Crystals of the Cu3Au type and their calculated lattice parameter a and elastic constant C11

We calculate the lattice parameter a and elastic constant C11 of 14 crystals of the Cu3Au type with MACE-MPA-0, using MACE, and collect the values in the table below.

```
crystal  a (Å)  C11 (GPa)
TiNi3     3.61      303.5
ZnNi3     3.58      205.9
Cs3Sr     7.27        4.7
La3Mg     5.14       36.3
CaIn3     4.73       50.3
MgPb3     4.89       49.1
VZn3      3.83      179.2
NaBi3     4.96       54.0
Co3Pt     3.66      326.5
Cu3Ag     3.79      146.6
Ni3Si     3.51      292.1
MnPt3     3.93      328.1
Co3Rh     3.63      289.8
Fe3Mo     3.59      206.1
```

In most cases, a crystal with a higher elastic constant C11 has a smaller lattice parameter a. MnPt3 and ZnNi3 go against this tendency: MnPt3 has the higher elastic constant C11 (328.1 GPa against 205.9 GPa), yet its lattice parameter a is larger (3.93 Å against 3.58 Å). The same happens for Co3Pt and Fe3Mo. Here Co3Pt has the higher elastic constant C11 of the two, 326.5 GPa against 206.1 GPa for Fe3Mo, and yet its lattice parameter a is larger, at 3.66 Å compared with 3.59 Å.